### Table of minimum optical phonon frequency and maximum zone-centre phonon frequency without LO shift for crystals of space group I4mm that contain germanium

I ran PBEsol calculations in the unnamed plane-wave code for 21 crystals of space group I4mm that contain germanium. The table gives their minimum optical phonon frequency and maximum zone-centre phonon frequency without LO shift.

```
crystal	min. optical phonon at Γ (cm⁻¹)	max. phonon at Γ, no LO shift (cm⁻¹)
VSiGe	220	335.5
MoSiGe	201	362.1
WSiGe	186	369.8
TiWGe	176	290.1
ZrTi3Ge2	115	317.8
Ti3NbGe2	115	355.1
SrNiGe3	111	241.9
BaPdSiGe2	111	282.7
Ti3TaGe2	106	363.7
HfTi3Ge2	104	325.3
SrRhGe3	104	246.6
BaCuGe3	100	206.2
SrCuGe3	95	222.7
BaAuSi2Ge	90	293.2
SrMg2InGe	86	254.2
BaAl2AuGe	83	281.4
SrAgGe3	72	209.3
SrAuGe3	70	220.2
WGeO5	-183	1047.8
ZrTiGe2O6	-186	842.6
HfTiGe2O6	-188	846.2
```

The maximum zone-centre phonon frequency without LO shift of WGeO5 is the highest here, 1047.8 cm⁻¹. The maximum zone-centre phonon frequency without LO shift of BaCuGe3 is the lowest, 206.2 cm⁻¹. I see no clear relation between minimum optical phonon frequency and maximum zone-centre phonon frequency without LO shift in this table. The series SrCuGe3 222.7 cm⁻¹, SrAgGe3 209.3 cm⁻¹, SrAuGe3 220.2 cm⁻¹ changes only one element, down the periodic table. The maximum zone-centre phonon frequency without LO shift is not monotonic here. For the 3 crystals that contain oxygen, I get a mean maximum zone-centre phonon frequency without LO shift of 912.2 cm⁻¹. The remaining ones give 287.7 cm⁻¹.

A phonon frequency below zero in the table is really an imaginary frequency. That means the structure would not stay in this form.